# Films with (100) faces that contain antimony: computed work function and maximum atomic spin moment

For 7 films with (100) faces that contain antimony, work function and maximum atomic spin moment were calculated with PBE in VASP 6.6.1. The table sums up what came out.

| crystal | crystal structure | film | work function (eV) | max. spin moment of an atom (μB) |
|---|---|---|---|---|
| CoSbO4(100) | I-4m2 | 7.8 Å | 5.574 | 1.8 |
| PrSbTe(100) | P4/nmm | 4.4 Å | 4.878 | 2.0 |
| FeRh2Sb(100) | I4/mmm | 6.1 Å | 4.476 | 3.0 |
| Mn2AlSb(100) | – | 10 Å, Sb at the surface | 4.256 | 3.3 |
| Mn4Al2SbAs(100) | – | 10 Å, As at the surface | 4.197 | 3.4 |
| Mn4Al2BiSb(100) | – | 10 Å, Bi at the surface | 4.033 | 3.4 |
| Mn4Al2PbSb(100) | – | 10 Å, Pb at the surface | 4.128 | 3.4 |

The largest work function in the table belongs to CoSbO4(100), at 5.574 eV, and the smallest to Mn4Al2BiSb(100), at 4.033 eV. In most cases a larger work function goes along with a smaller maximum atomic spin moment. The 4 crystals that contain manganese have a mean work function of 4.154 eV, against 4.976 eV for the rest.